## Point defects in crystals that contain tungsten: calculated substitution energy and density of states near the Fermi level

For 8 point defects in crystals that contain tungsten I calculated the substitution energy and density of states near the Fermi level with r2SCAN, using VASP. The results are in the table.

| crystal | crystal structure | defect | substitution energy (eV) | DOS within 0.4 eV of the Fermi level (states/eV per atom) |
|---|---|---|---|---|
| Nb4WCN4 | P3m1 | S-doped, cell of 40 atoms | -0.1 | 0.2 |
| Ti3WC4 | R-3m | Ta-doped, cell of 32 atoms | 0.3 | 0.3 |
| W2Mo3Si3 | Ibam | Al-doped, cell of 32 atoms | 0.4 | 0.5 |
| WSiC2 | R3m | Ga-doped, cell of 28 atoms | 0.8 | 0.3 |
| WB3 | R-3m | C-doped, cell of 32 atoms | 1.5 | 0.1 |
| W2N3 | – | C-doped, sheet, cell of 35 atoms | 2.3 | 0.4 |
| W | bcc | Na-doped, cell of 32 atoms | 3.8 | 0.4 |
| AlGaW2B2 | Amm2 | Pb-doped, cell of 30 atoms | 4.1 | 0.2 |

The lowest substitution energy belonged to S-doped Nb4WCN4 (-0.1 eV) and the highest substitution energy to Pb-doped AlGaW2B2 (4.1 eV). The substitution energy did not follow the density of states near the Fermi level in any clear way here. Averaged over the 3 crystals that contain carbon, the substitution energy was 0.3 eV. For the others the mean was 2.4 eV. These were neutral defects, and the energies assumed atoms exchanged with the pure elements.